## Calculated distance to the site's neighbours and change in volume per atom for point defects in crystals that contain chlorine

This table lists the distance to the site's neighbours and change in volume per atom of 14 point defects in crystals that contain chlorine, calculated with r2SCAN in VASP 6.6.1.

\begin{tabular}{lrrrr}
\hline
crystal & crystal structure & defect & mean distance to neighbours (Å) & change in volume (\%) \\
\hline
KFeCl4 & P2\_1/c & S-doped, cell of 24 atoms & 2.15 & -0.7 \\
Li5NCl2 & R-3m & Si-doped, cell of 32 atoms & 2.40 & 9.9 \\
Rb2PtCl4 & P4/mmm & Au-doped, cell of 28 atoms & 2.44 & 0.8 \\
CsNiCl3 & P6\_3/mmc & 16.7\% Cu & 2.44 & 0.4 \\
AgCl & rock salt & 12.5\% Mg & 2.53 & 2.0 \\
Cs2TaCl6 & Fm-3m & Bi-doped, cell of 36 atoms & 2.71 & 2.9 \\
Ca2AsCl & P3m1 & S-doped, cell of 36 atoms & 2.77 & -0.6 \\
SrCl2 & fluorite & S-doped, cell of 24 atoms & 3.05 & 0.4 \\
KCl & rock salt & Ba-doped, cell of 32 atoms & 3.09 & 3.6 \\
PbCl2 & Pnma & 12.5\% Sb & 3.14 & 3.0 \\
BaCl2 & fluorite & 12.5\% K & 3.24 & 0.3 \\
Cs3BrCl2 & P-3m1 & O-doped, cell of 24 atoms & 3.31 & -2.6 \\
La5Pb3Cl & P6\_3/mcm & Si-doped, cell of 36 atoms & 3.60 & -1.1 \\
CsCl & rock salt & Te-doped, cell of 32 atoms & 3.71 & 2.5 \\
\hline
\end{tabular}

In this table, the change in volume per atom and the distance to the site's neighbours show no clear relation. Si-doped Li5NCl2 shows the largest change in volume per atom in the set, 9.9 %, while O-doped Cs3BrCl2 shows the smallest, −2.6 %.